A table of ionisation energy, band gap and electron affinity for films that contain oxygen

We calculated the ionisation energy, band gap and electron affinity for 16 films that contain oxygen and collected the results in the table below. The method was LDA, and the program was CP2K 2026.2. Before these calculations, the crystal structures had been relaxed with PBEsol.

| crystal | crystal structure | film | ionisation energy (eV) | band gap (eV) | electron affinity (eV) |
|---|---|---|---|---|---|
| LaSO(110) | Cmce | 8.0 Å | 3.7 | 1.81 | 1.897 |
| KTi2AlO6(110) | Amm2 | 6.4 Å | 4.1 | 0.49 | 3.592 |
| CaMgO4(001) | P2_1/c | 7.7 Å | 4.8 | 2.92 | 1.847 |
| Mg2ZnO3(010) | Immm | 4.2 Å | 5.3 | 2.24 | 3.087 |
| MgO(10-10) | P6_3/mmc | 18.1 Å | 5.6 | 3.09 | 2.466 |
| KLaTiO4(100) | P4/nmm | 3.8 Å | 5.6 | 3.56 | 2.073 |
| Sc2SnO5(001) | Cmcm | 10.4 Å | 5.7 | 3.21 | 2.470 |
| ZrTiPb2O6(010) | Amm2 | 16.0 Å | 5.8 | 2.28 | 3.515 |
| ScInO3(100) | C2/m | 11.5 Å | 6.5 | 1.94 | 4.574 |
| MgGeO3(100) | C2/m | 16.0 Å | 6.7 | 1.81 | 4.851 |
| AlInO3(11-20) | R3c | 5.2 Å | 6.8 | 1.55 | 5.239 |
| YAlO3(11-20) | R-3c | 10.5 Å | 6.9 | 4.04 | 2.877 |
| AlGaO3(0001) | R-3 | 8.8 Å | 7.0 | 3.65 | 3.376 |
| MgPbO3(11-20) | R3c | 8.1 Å | 7.1 | 0.65 | 6.478 |
| BiVO4(001) | I4_1/a | 8.7 Å | 7.5 | 1.87 | 5.614 |
| SnO2(100) | rutile | 11.9 Å | 8.4 | 1.29 | 7.123 |

As a rule, a larger electron affinity went along with a higher ionisation energy in this table. The rule was a tendency, and it had exceptions. Not all crystals followed this. Compared with Sc2SnO5(001), KTi2AlO6(110) had a larger electron affinity, 3.592 eV against 2.470 eV, and still a lower ionisation energy, 4.1 eV against 5.7 eV. The electron affinity was largest for SnO2(100) at 7.123 eV and smallest for CaMgO4(001) at 1.847 eV.